Crystals that contain bromine: birefringence and mean nearest-neighbour distance

For this table we took 9 crystals that contain bromine and ran PBEsol calculations in VASP 6.6.1 to get their birefringence and mean nearest-neighbour distance.

| crystal | birefringence, extraordinary less ordinary index | mean nearest-neighbour distance (Å) |
|---|---|---|
| Li2CuBr3 (P-3m1) | −0.085 | 2.67 |
| Cs2NaLaBr4Cl2 (I4/mmm) | −0.027 | 3.02 |
| Na5BrCl4 (R-3m) | −0.004 | 2.82 |
| Li4IBr3 (Pm-3m) | 0.000 | 2.78 |
| RbAg3Br4 (Pm-3m) | 0.000 | 2.98 |
| K4BrCl3 (Pm-3m) | 0.000 | 3.17 |
| KBr (zinc blende) | 0.000 | 3.17 |
| CsCdBr3 (P6_3/mmc) | 0.046 | 2.98 |
| CsRbZn2Br6 (P-6m2) | 0.063 | 2.83 |

The mean nearest-neighbour distance alone did not settle the birefringence. Na5BrCl4 at 2.82 Å and CsRbZn2Br6 at 2.83 Å were close in mean nearest-neighbour distance, yet their birefringences were -0.004 and 0.063. The mean nearest-neighbour distances and birefringences in the table did not line up in any clear way.